Crystals that contain tin, with minimum direct gaps

Listed: minimum direct gaps of 11 crystals that contain tin, computed with HSEsol in VASP. A separate PBEsol relaxation preceded these calculations. The mean atomic mass is given by the chemical formula alone and was not calculated.

```
crystal     structure  mean atomic mass (u)  minimum direct gap (eV)
BaSnB2O6          R-3                    37                    5.934
Si2SnO6          C222                    30                    5.086
BaZrSnPbO6       Pmm2                    65                    4.452
SnO2         I4_1/amd                    50                    3.574
SnO2            Fd-3m                    50                    3.383
TiSnPb2O6        Pmm2                    68                    3.347
SnO2             Pbcn                    50                    2.922
SnC          wurtzite                    65                    1.843
MgCu2SnS4         I-4                    50                    1.433
CdSnPb3S5        I4mm                   101                    0.506
SiSn             Imm2                    73                    0.264
```

Where the mean atomic mass is higher, the minimum direct gap is usually smaller. Against this trend, the minimum direct gap of BaZrSnPbO6 (4.452 eV) is larger than that of SnO2 (Pbcn) (2.922 eV), even though the mean atomic mass of BaZrSnPbO6 (65 u) is higher than that of SnO2 (Pbcn) (50 u). One more exception concerns TiSnPb2O6 and MgCu2SnS4. The mean atomic mass is higher for TiSnPb2O6 (68 u) than for MgCu2SnS4 (50 u), while the minimum direct gap of TiSnPb2O6 (3.347 eV) is larger than that of MgCu2SnS4 (1.433 eV).